# Crystals of space group P2/m that contain sulfur: lattice parameter b, minimum optical phonon frequency and band gap

The table below lists lattice parameter b, minimum optical phonon frequency and band gap for 6 crystals of space group P2/m that contain sulfur. All values were calculated with r2SCAN+rVV10 in VASP.

```
crystal    b (Å)  min. optical phonon at Γ (cm⁻¹)  band gap (eV)
MoSnS4      3.46                            −75.3           0.00
HfPtSe2S2   3.66                            −74.4           0.72
HfPtS4      3.59                            −67.4           0.96
HfSnSe2S2   3.71                             46.8           0.00
HfSnS4      3.63                             47.4           0.33
HfTiS4      3.52                             68.3           0.57
```

Band gap and minimum optical phonon frequency don't seem to be related here in any clear way. For the 3 crystals that contain tin, I get a mean band gap of 0.11 eV. The remaining ones give 0.75 eV.

A phonon frequency below zero in the table is really an imaginary frequency. That means the structure would not stay in this form.